### Maximum atomic spin moment and formation energy of crystals of four elements

The 9 crystals of four elements in the table are listed with their maximum atomic spin moment and formation energy. These were obtained from calculations with PBE in VASP 6.6.1. The mean atomic mass comes from the formula alone, not from the calculations.

| crystal | structure | mean atomic mass (u) | max. spin moment of an atom (μB) | formation energy (eV/atom) |
|---|---|---|---|---|
| HfVSi8C10 | Cm | 29 | 0.8 | -0.11 |
| LuCoNi4Pb | Pnma | 97 | 1.4 | -0.17 |
| Mn6Zn2BN | P4/mmm | 49 | 2.5 | -0.09 |
| YMn4In2Ni5 | P4/mbm | 69 | 3.2 | -0.07 |
| RuSnPb2O6 | Pmm2 | 73 | 1.2 | -1.13 |
| Ca4Co5AsP4 | Cmcm | 47 | 0.0 | -0.70 |
| Mn2AlAgO6 | P4/mmm | 34 | 2.7 | -1.19 |
| ScMn5Sn2C2 | I4/mmm | 58 | 3.1 | -0.07 |
| In2NiIr5C2 | P4/mbm | 127 | 0.0 | 0.45 |

Averaged over the 4 crystals that contain manganese, the maximum atomic spin moment is 2.9 μB. Averaged over the others, it is 0.7 μB. For these crystals, the formation energy gives no clear indication of the maximum atomic spin moment.